A table of density of states near the Fermi level, surface energy and work function for films with (11-20) faces that contain ruthenium

The table lists the density of states near the Fermi level, surface energy and work function of 14 films with (11-20) faces that contain ruthenium, calculated with PBEsol in GPAW 26.7.0.

```
crystal            crystal structure   film  DOS within 0.2 eV of the Fermi level (states/eV per atom)  surface energy (J/m²)  work function (eV)
IrRu(11-20)                  WC type  4.1 Å                                                      1.863                   3.80                 4.9
RhRu(11-20)                     R-3m  4.0 Å                                                      1.484                   2.99                 4.5
CoNiRu(11-20)                   P3m1  6.4 Å                                                      1.440                   2.78                 4.6
NiRu2(11-20)                   P-3m1  3.9 Å                                                      1.376                   2.91                 4.4
TaRu(11-20)                     R-3m  5.8 Å                                                      1.218                   2.53                 4.1
RuMo(11-20)                  WC type  6.9 Å                                                      1.161                   3.03                 4.2
Ru2N(11-20)                     R-3m  4.1 Å                                                      1.078                   2.05                 5.2
AgRu(11-20)                  WC type  8.1 Å                                                      1.029                   1.62                 4.5
RuRe(11-20)                     R-3m  5.4 Å                                                      0.864                   3.31                 4.6
RuMoN2(11-20)               P6_3/mmc  7.1 Å                                                      0.582                   2.03                 4.6
CoRuSi2Sb2(11-20)                R3m  6.2 Å                                                      0.534                   0.75                 4.7
Al4NiRu(11-20)                  R-3m  6.1 Å                                                      0.528                   1.58                 4.4
Al4CuRu(11-20)                  R-3m  8.2 Å                                                      0.477                   1.52                 4.5
IrRuSi4(11-20)                  R-3m  3.8 Å                                                      0.422                   1.54                 4.8
```

As a tendency, the surface energy increases with the density of states near the Fermi level, so crystals with a higher density of states near the Fermi level mostly show a higher surface energy. CoNiRu(11-20) and RuRe(11-20) break the pattern. The density of states near the Fermi level is 1.440 states/eV per atom for CoNiRu(11-20) and 0.864 states/eV per atom for RuRe(11-20), yet the surface energy of CoNiRu(11-20), 2.78 J/m², is lower than the 3.31 J/m² of RuRe(11-20).